The table below collects the Debye temperature, longitudinal speed of sound, lattice parameter c and mean nearest-neighbour distance for 10 crystals with the rutile structure. Every value comes from a PBEsol calculation carried out in the unnamed plane-wave code.

| crystal | elastic Debye temperature (K) | longitudinal speed of sound (km/s) | c (Å) | mean nearest-neighbour distance (Å) |
|---|---|---|---|---|
| MnF2 | 375 | 5.72 | 3.273 | 2.0805 |
| Ti2N | 724 | 8.78 | 3.003 | 2.0581 |
| ZnF2 | 399 | 5.66 | 3.128 | 2.0272 |
| NbO2 | 604 | 8.08 | 2.885 | 2.0125 |
| NiF2 | 442 | 6.08 | 3.039 | 1.9834 |
| CoF2 | 396 | 5.86 | 3.189 | 1.9803 |
| FeF2 | 405 | 5.91 | 3.304 | 1.9691 |
| TiO2 | 780 | 9.39 | 2.939 | 1.9421 |
| GeO2 | 726 | 8.12 | 2.884 | 1.8844 |
| SiO2 | 1164 | 11.61 | 2.678 | 1.7655 |

The mean nearest-neighbour distance is largest for MnF2, with 2.0805 Å, and smallest for SiO2, with 1.7655 Å. Across the table, crystals with a larger mean nearest-neighbour distance tend to have a lower Debye temperature, although the trend is not strict. An example that runs the other way is Ti2N, whose mean nearest-neighbour distance of 2.0581 Å is larger than the 1.9803 Å of CoF2, while its Debye temperature, 724 K, is higher than the 396 K found for CoF2.